The table lists the Poisson's ratio, Debye temperature and lattice parameter a of 10 crystals of space group P31m that contain tellurium, calculated with PBEsol in VASP 6.6.1.

| crystal | Poisson's ratio | elastic Debye temperature (K) | a (Å) |
|---|---|---|---|
| Mg3ZnCd2Te6 | 0.351 | 173.89 | 7.83 |
| Cd6Te5S | 0.356 | 164.32 | 7.80 |
| Zn3Be3TeSe3S2 | 0.276 | 351.49 | 6.56 |
| CdHg5Te6 | 0.353 | 137.59 | 7.96 |
| LiAl3Ag2Te6 | 0.351 | 193.36 | 6.99 |
| Mg3Zn2CdTe6 | 0.342 | 184.82 | 7.73 |
| Hg6TeS5 | 0.378 | 155.77 | 7.34 |
| Li2Al3AgTe6 | 0.349 | 190.28 | 6.98 |
| Be5CdTe6 | 0.255 | 284.91 | 7.02 |
| Mg3Zn3TeSe5 | 0.346 | 233.08 | 7.18 |

The lattice parameter a and the Debye temperature broadly move in opposite directions across the table. The trend does not hold for Mg3ZnCd2Te6 against Hg6TeS5. Although Mg3ZnCd2Te6 has a larger lattice parameter a, 7.83 Å compared with 7.34 Å, its Debye temperature of 173.89 K is higher than the 155.77 K of Hg6TeS5. No crystal in the table exceeds the lattice parameter a of CdHg5Te6, which is 7.96 Å. None falls below that of Zn3Be3TeSe3S2, which is 6.56 Å.

These calculations leave open whether every crystal listed can be made. Some are known only on paper.